Density of states near the Fermi level and maximum zone-centre phonon frequency without LO shift for a set of crystals that contain oxygen

The entries in the table are the density of states near the Fermi level and maximum zone-centre phonon frequency without LO shift of 6 crystals that contain oxygen, computed with LDA in VASP 6.6.1.

| crystal | structure | DOS within 0.2 eV of the Fermi level (states/eV per atom) | max. phonon at Γ, no LO shift (cm⁻¹) |
|---|---|---|---|
| Mg2CuO3 | P-3m1 | 0.7 | 591 |
| TiBiO3 | cubic perovskite | 0.5 | 577 |
| SrVSeO2 | P4/mmm | 0.4 | 413 |
| SrTaSeO2 | P4/mmm | 0.3 | 511 |
| Ba2CuHgO4 | P4/mmm | 0.1 | 625 |
| Ga2CO | P-6m2 | 0.1 | 545 |

No clear trend links the density of states near the Fermi level to the maximum zone-centre phonon frequency without LO shift among the entries listed.